# Computed outward shift of the neighbours, defect formation energy, gap between filled and empty levels and maximum shift of a host atom of point defects in crystals that contain aluminium

The table lists 8 point defects in crystals that contain aluminium with their outward shift of the neighbours, defect formation energy, gap between filled and empty levels and maximum shift of a host atom. All values were calculated with r2SCAN in VASP.

| crystal | crystal structure | defect | mean outward shift of neighbours (Å) | defect formation energy (eV) | gap between filled and empty levels (eV) | max. shift of a host atom (Å) |
|---|---|---|---|---|---|---|
| AlIn2N3 | Cm | In vacancy (site 3 of 4), cell of 35 atoms | 0.084 | 6.05 | 0.288 | 0.2 |
| Al2GaInN4 | I-4 | In-on-Ga antisite, cell of 40 atoms | 0.157 | 1.21 | 2.496 | 0.2 |
| AlGa3In4N8 | P3m1 | In-on-Ga antisite (site 3 of 3), cell of 48 atoms | 0.158 | 0.83 | 0.304 | 0.2 |
| Al4AsP3 | Pm | Al-on-P antisite (site 1 of 3), cell of 32 atoms | 0.171 | 4.67 | 0.379 | 0.2 |
| AlIn5As6 | P3m1 | In vacancy (site 4 of 5), cell of 35 atoms | −0.318 | 3.78 | 0.000 | 0.4 |
| Al2InP3 | Pmm2 | Al vacancy (site 3 of 3), cell of 23 atoms | −0.307 | 5.39 | 0.000 | 0.6 |
| Al5InSb3As3 | P3m1 | As vacancy (next to 4 Al), cell of 35 atoms | −0.219 | 4.20 | 0.000 | 0.7 |
| Al4SbAs2P | I-4 | As vacancy (site 1 of 2), cell of 31 atoms | −0.121 | 4.32 | 0.000 | 0.8 |

We may divide the table into two groups. The 3 crystals that contain nitrogen have a mean gap between filled and empty levels of 1.029 eV. The others have one of 0.076 eV. On the whole, the maximum shift of a host atom is smaller where the gap between filled and empty levels is larger. This is a tendency, not a law. All defects considered here are neutral. Energies are given for atoms exchanged with the pure elements.